### Calculated density of states near the Fermi level and Fermi velocity of crystals with the fluorite structure that contain hydrogen

For 6 crystals with the fluorite structure that contain hydrogen, the density of states near the Fermi level and Fermi velocity have been calculated with WC, using FLEUR MaX-R8.1. The results are collected in the table below. Structural relaxation had been carried out in advance with r2SCAN, and the resulting geometries were used as given.

| crystal | DOS within 0.2 eV of the Fermi level (states/eV per atom) | mean Fermi velocity (×10⁵ m/s) |
|---|---|---|
| LuH2 | 0.2 | 7.122 |
| ScH2 | 0.2 | 5.495 |
| AcH2 | 0.3 | 5.589 |
| LaH2 | 0.3 | 4.947 |
| YH2 | 0.2 | 6.215 |
| TiH2 | 0.6 | 1.916 |

At the upper end of the range, LuH2 reaches a Fermi velocity of 7.122 ×10⁵ m/s. At the lower end stands TiH2, with 1.916 ×10⁵ m/s. In general, the higher the Fermi velocity, the lower the density of states near the Fermi level, with some exceptions. This does not hold for AcH2 and ScH2. The Fermi velocity is 5.589 ×10⁵ m/s for AcH2 and 5.495 ×10⁵ m/s for ScH2, while the density of states near the Fermi level is 0.3 states/eV per atom and 0.2 states/eV per atom, so the density of states near the Fermi level of AcH2 is higher.